# Computed density of states near the Fermi level, substitution energy and change in volume per atom for boron-doped crystals

The table lists 13 boron-doped crystals with their density of states near the Fermi level, substitution energy and change in volume per atom. All values come from PBEsol calculations run in the unnamed code.

```
crystal     crystal structure                     defect  DOS within 0.4 eV of the Fermi level (states/eV per atom)  substitution energy (eV)  change in volume (%)
Al4CoNi3                Im-3m  B-doped, cell of 32 atoms                                                        0.6                      2.13                 -2.06
Si2GeSnC2                Imm2  B-doped, cell of 30 atoms                                                        0.2                      0.63                 -1.29
Fe4CoNi2Pt             P4/mmm  B-doped, cell of 32 atoms                                                        0.9                      1.02                 -1.27
Si9C                      R3m  B-doped, cell of 40 atoms                                                        0.1                     -1.02                  0.28
WN                    WC type  B-doped, cell of 36 atoms                                                        0.5                     -1.23                  0.42
Ti4NbAl2C3                R3m  B-doped, cell of 40 atoms                                                        0.3                      0.84                  0.62
ZrHfC2                   R-3m  B-doped, cell of 28 atoms                                                        0.2                      1.10                  0.71
Zr2CN                    R-3m  B-doped, cell of 32 atoms                                                        0.3                      1.04                  0.73
ZrTi4N5                  R-3m  B-doped, cell of 40 atoms                                                        0.4                      2.61                  0.83
ZrTiN2                   P2/m  B-doped, cell of 32 atoms                                                        0.4                      2.67                  1.15
ZrHfTiN3                 Imm2  B-doped, cell of 30 atoms                                                        0.4                      2.49                  1.22
Ti6CN5                   C2/m  B-doped, cell of 24 atoms                                                        0.4                      2.78                  1.41
Ti2N                 I4_1/amd  B-doped, cell of 30 atoms                                                        0.5                      3.76                  1.43
```

B-doped Ti2N has the highest substitution energy here, 3.76 eV. B-doped WN has the lowest, -1.23 eV. Put the change in volume per atom next to the substitution energy. Where the change in volume per atom is larger, the substitution energy is mostly higher as well. B-doped WN and B-doped Al4CoNi3 break the pattern. The change in volume per atom of B-doped WN is larger: 0.42 % against -2.06 %. But its substitution energy is lower: -1.23 eV against 2.13 eV. 6 of the crystals contain titanium. Their average substitution energy comes to 2.52 eV. The other crystals average 0.52 eV.

All defects are taken as neutral. The energies refer to atoms exchanged with the pure elements.